### Crystals that contain tin: calculated effective electron mass and band gap

Using GPAW with local orbitals at the PBE level, we calculated the effective electron mass and band gap of 14 crystals that contain tin. The results are tabulated below.

| crystal | electron mass (mₑ) | band gap (eV) |
|---|---|---|
| Si2GeSnO8 (C2) | 0.71 | 3.3 |
| Si2SnCO8 (C2) | 0.69 | 2.8 |
| SnSiO4 (F-43m) | 0.47 | 2.7 |
| SnSiO4 (P2) | 0.62 | 2.6 |
| SiSnCO6 (P2) | 1.03 | 2.5 |
| SnSiO4 (Fmmm) | 0.52 | 2.1 |
| Si5SnC6 (Cm) | 0.37 | 2.0 |
| SnSiO4 (I4_1md) | 0.25 | 1.9 |
| Zn4GeSn3O12 (Cm) | 0.29 | 1.5 |
| SnPb2Se4 (Ama2) | 0.45 | 1.3 |
| Si2SnC3 (P3m1) | 0.51 | 1.2 |
| SnTeO4 (Cmmm) | 0.41 | 0.5 |
| MgHg3Sn2Se8 (C2) | 0.07 | 0.4 |
| GeSn2Te2Se (P3m1) | 0.39 | 0.4 |

- As a rule, though not in every case, the effective electron mass is larger where the band gap is larger.
- Si5SnC6 and Si2SnC3 go against this tendency. Si5SnC6 has the larger band gap (2.0 eV against 1.2 eV), yet its effective electron mass is smaller (0.37 mₑ against 0.51 mₑ).
- The mean band gap is 2.3 eV among the 9 crystals that contain silicon and 0.8 eV among the rest.